We calculate the density and volume per atom of 18 crystals that contain molybdenum with LAK, running VASP, and collect the results in this table. The calculations do not produce the mean atomic mass. We compute it from the formula.

```
crystal            structure  density (g/cm³)  volume per atom (Å³)  mean atomic mass (u)
CrWMo2N4               P-3m1            10.20                  9.85                    60
Ti3MoN4                P-6m2             6.10                 10.05                    37
RuMoN2              P6_3/mmc             9.06                 10.31                    56
HfMo2CN2                P3m1            10.28                 11.05                    68
V2MoO8                  Cmm2             3.71                 13.26                    30
WMoSi4                    P2             8.07                 13.45                    65
Ba2NiMoO6              Fm-3m             6.46                 13.50                    53
Ba2CoMoO6              Fm-3m             6.45                 13.52                    53
BaMoO3      cubic perovskite             6.79                 13.75                    56
Li5MoAs2N             P4/mmm             3.92                 13.85                    33
Ni2Mo3Si10            I4/mmm             5.19                 14.65                    46
VMo                     Cmmm             8.09                 15.07                    73
WMoPb2O8                 I-4             7.43                 15.31                    69
W3Mo                   Fm-3m            16.59                 16.20                   162
WMo5                    C2/m            11.26                 16.31                   111
WMo                CsCl type            14.16                 16.40                   140
TiMo                    Cmmm             7.17                 16.65                    72
TiTa2Mo3              P4/mmm            11.28                 17.11                   116
```

A higher mean atomic mass generally goes with a larger volume per atom in this table. CrWMo2N4 and Li5MoAs2N run against this tendency: CrWMo2N4 has the higher mean atomic mass (60 u against 33 u), yet its volume per atom is smaller (9.85 Å³ against 13.85 Å³). HfMo2CN2 and WMoPb2O8 match closely in mean atomic mass (68 u against 69 u) and still differ clearly in volume per atom (11.05 Å³ against 15.31 Å³). The volume per atom ranges from 9.85 Å³ for CrWMo2N4 to 17.11 Å³ for TiTa2Mo3. Calculations of this kind cannot tell whether every crystal here can be made. Some of them exist only on paper.